Calculations with r2SCAN in VASP 6.6.1 supply the electron affinity and surface energy of the 11 films with (100) faces that contain oxygen shown below.

| crystal | crystal structure | film | electron affinity (eV) | surface energy (J/m²) |
|---|---|---|---|---|
| MgZn4O5(100) | C2/m | 17.4 Å | 4.733 | 2.27 |
| ZrHfO4(100) | Cmmm | 10.2 Å | 4.286 | 1.32 |
| NaNiO2(100) | C2/m | 10.1 Å | 5.598 | 1.27 |
| Sr2GaSbO6(100) | I4/m | 5.5 Å | 2.973 | 1.17 |
| ThAgPO(100) | P4/nmm | 4.0 Å | 3.600 | 1.17 |
| TiGeO4(100) | P-42_1m | 9.1 Å | 5.721 | 1.01 |
| ZrSO(100) | P4/nmm | 7.2 Å | 3.928 | 1.01 |
| HfTiO4(100) | Pmma | 7.8 Å | 4.243 | 0.96 |
| Li2MgZrO4(100) | I-4m2 | 4.2 Å | 1.148 | 0.94 |
| Ca4Bi2O(100) | I4/mmm | 9.4 Å | 2.654 | 0.89 |
| Al2O3(100) | C2/m | 11.6 Å | 1.940 | 0.80 |

- The electron affinity generally increases with the surface energy. Where the surface energy is higher, the electron affinity is for the most part larger too.
- The tendency does not hold for ZrHfO4(100) and TiGeO4(100). With a surface energy of 1.32 J/m², ZrHfO4(100) lies above TiGeO4(100) at 1.01 J/m², yet the electron affinity of ZrHfO4(100) is smaller, with 4.286 eV against 5.721 eV.
- At the upper end of the range in surface energy stands MgZn4O5(100), with 2.27 J/m². At the lower end stands Al2O3(100), with 0.80 J/m².